We start with 8 point defects in crystals that contain hydrogen. Their substitution energy and gap between filled and empty levels were calculated with r2SCAN in the unnamed code, and the table shows the results.

\begin{tabular}{lrrrr}
\hline
crystal & crystal structure & defect & substitution energy (eV) & gap between filled and empty levels (eV) \\
\hline
Li4HN & I4\_1/a & O-doped, cell of 24 atoms & -2.31 & 0.0 \\
KCuH3 & I4/mcm & Y-doped, cell of 40 atoms & -2.27 & 0.0 \\
RbGaSbH & P3m1 & Bi-doped, cell of 36 atoms & 0.35 & 0.9 \\
CsCaH3 & R-3m & Lu-doped, −1\% biaxial strain in the (111) plane, cell of 35 atoms & 1.09 & 0.0 \\
LiH & rock salt & Mn-doped, cell of 54 atoms & 1.85 & 1.4 \\
CsPH2O4 & P2\_1/m & Ge-doped, cell of 32 atoms & 4.77 & 0.4 \\
MnNiHO3 & Cmc2\_1 & Au-doped, cell of 24 atoms & 5.07 & 1.4 \\
InHO2 & Pmn2\_1 & P-doped, cell of 32 atoms & 6.07 & 1.0 \\
\hline
\end{tabular}

If you sort the table by substitution energy, you will find that a higher substitution energy generally means a larger gap between filled and empty levels. One exception is worth pointing out: P-doped InHO2 has a higher substitution energy than Mn-doped LiH (6.07 eV against 1.85 eV), but its gap between filled and empty levels is smaller, 1.0 eV compared with 1.4 eV. The defects are taken as neutral. Their energies are given for atoms exchanged with the pure elements.